Density and shear modulus of crystals of space group Pm that contain nitrogen

I ran r2SCAN calculations in the unnamed plane-wave code for 7 crystals of space group Pm that contain nitrogen. The table gives their density and shear modulus.

| crystal | density (g/cm³) | shear modulus (GPa) |
|---|---|---|
| Sc3AlN4 | 3.595 | 71.4 |
| Si3GeSn2N8 | 4.769 | 70.7 |
| YMgGaSnN4 | 5.214 | 48.6 |
| Ga3AlN4 | 5.449 | 118.3 |
| AlIn3N4 | 6.268 | 68.6 |
| Y3AlN4 | 4.633 | 42.5 |
| MgScGaSnN4 | 4.867 | 62.5 |

The density of AlIn3N4 is the highest here, 6.268 g/cm³. The density of Sc3AlN4 is the lowest, 3.595 g/cm³. I see no clear relation between density and shear modulus in this table.